## Sulfur vacancies: outward shift of the neighbours, defect formation energy, maximum shift of a host atom and gap between filled and empty levels

Values of outward shift of the neighbours, defect formation energy, maximum shift of a host atom and gap between filled and empty levels are given for 12 sulfur vacancies. All were obtained from PBE calculations performed with GPAW.

| crystal | crystal structure | defect | mean outward shift of neighbours (Å) | defect formation energy (eV) | max. shift of a host atom (Å) | gap between filled and empty levels (eV) |
|---|---|---|---|---|---|---|
| Zn2SeS | P3m1 | S vacancy (site 3 of 3), cell of 35 atoms | −0.06 | 3.564 | 0.78 | 1.4 |
| MoTeS | – | S vacancy, sheet, cell of 35 atoms | 0.04 | 3.105 | 0.07 | 0.5 |
| Ga2SeS | – | S vacancy, sheet, cell of 35 atoms | −0.19 | 2.971 | 0.22 | 0.8 |
| Cd3SeS2 | P3m1 | S vacancy (site 4 of 4), cell of 35 atoms | −0.15 | 2.746 | 0.77 | 0.9 |
| Ga2Se2S | P1 | S vacancy (site 2 of 2), cell of 29 atoms | −0.06 | 2.584 | 0.72 | 1.3 |
| ZnS | zinc blende | S vacancy, cell of 31 atoms | −0.25 | 1.993 | 0.47 | 2.2 |
| HfTiS4 | Pc | S vacancy (site 4 of 4), cell of 23 atoms | 0.14 | 1.990 | 0.52 | 0.0 |
| MnS | R-3m | S vacancy, cell of 27 atoms | −0.24 | 1.900 | 0.64 | 0.6 |
| Ga2S3 | Cc | S vacancy (site 2 of 3), cell of 29 atoms | −0.04 | 1.565 | 0.68 | 1.4 |
| AlH3S3 | P2_12_12_1 | S vacancy (site 1 of 3), cell of 27 atoms | −1.44 | 1.419 | 1.59 | 2.8 |
| MoS2 | – | S vacancy, sheet, cell of 35 atoms | −0.01 | 1.328 | 0.08 | 1.1 |
| InCuSeS | R3m | S vacancy, cell of 27 atoms | 0.22 | 0.945 | 1.14 | 0.3 |

Of the crystals listed, the S vacancy in InCuSeS has the largest outward shift of the neighbours (0.22 Å) and the S vacancy in AlH3S3 the smallest (−1.44 Å). The outward shift of the neighbours tends to fall as the gap between filled and empty levels rises across the table. Contrary to this tendency, the outward shift of the neighbours of the S vacancy in Ga2S3 (−0.04 Å) is larger than that of the S vacancy in MnS (−0.24 Å), even though the gap between filled and empty levels of the S vacancy in Ga2S3 (1.4 eV) is larger than that of the S vacancy in MnS (0.6 eV). Defect energies are stated for neutral defects, with the pure elements as the reservoir for atoms added or removed.